The change in volume per atom, maximum gap near the Fermi level and distance to the site's neighbours given here for 17 tin-doped crystals that contain oxygen came from PBEsol calculations run in VASP 6.6.1.

| crystal | crystal structure | defect | change in volume (%) | max. gap near the Fermi level (eV) | mean distance to neighbours (Å) |
|---|---|---|---|---|---|
| AlFe2BiO6 | R3 | Sn-doped, cell of 40 atoms | −1.184 | 0.4 | 2.13 |
| GaCuO2 | P6_3/mmc | Sn-doped, cell of 32 atoms | 4.080 | 0.4 | 2.10 |
| MgZn2CdO4 | R3m | Sn-doped, cell of 32 atoms | 0.516 | 0.4 | 2.15 |
| CaZnO2 | P-4m2 | Sn-doped, cell of 32 atoms | 4.476 | 0.5 | 2.21 |
| AlAgO2 | P6_3/mmc | Sn-doped, cell of 32 atoms | 4.927 | 1.0 | 2.05 |
| MgZn2O3 | R3 | Sn-doped, cell of 24 atoms | 3.695 | 1.1 | 2.27 |
| LaBiO3 | R3c | Sn-doped, cell of 30 atoms | −1.952 | 1.3 | 2.27 |
| GaInO3 | R3c | Sn-doped, cell of 40 atoms | 1.078 | 1.5 | 2.12 |
| BaSrTi2O6 | Cm | Sn-doped, cell of 30 atoms | 1.980 | 2.2 | 2.05 |
| MgAl2O4 | R3m | Sn-doped, cell of 28 atoms | 5.051 | 2.3 | 2.09 |
| HfTi3O8 | P2 | Sn-doped, cell of 24 atoms | 1.760 | 2.8 | 2.07 |
| ZnAl2O4 | spinel | Sn-doped, cell of 28 atoms | 5.306 | 2.8 | 2.15 |
| Sr2HfTiO6 | I4/m | Sn-doped, cell of 40 atoms | 1.465 | 2.8 | 2.04 |
| Sc2AlGaO6 | R3 | Sn-doped, cell of 40 atoms | 4.710 | 3.1 | 2.18 |
| LaTaO4 | Cmc2_1 | Sn-doped, cell of 24 atoms | −0.434 | 3.2 | 2.06 |
| Ba2SiO4 | Pnma | Sn-doped, cell of 28 atoms | 5.154 | 3.4 | 1.95 |
| HfO2 | P4_2/nmc | Sn-doped, cell of 24 atoms | 0.519 | 4.1 | 2.24 |

Sn-doped AlAgO2 and Sn-doped LaTaO4 showed that a similar distance to the site's neighbours (2.05 Å against 2.06 Å) need not mean a similar maximum gap near the Fermi level: they had 1.0 eV and 3.2 eV. Across these crystals, the distance to the site's neighbours and the maximum gap near the Fermi level varied without any clear relation to each other.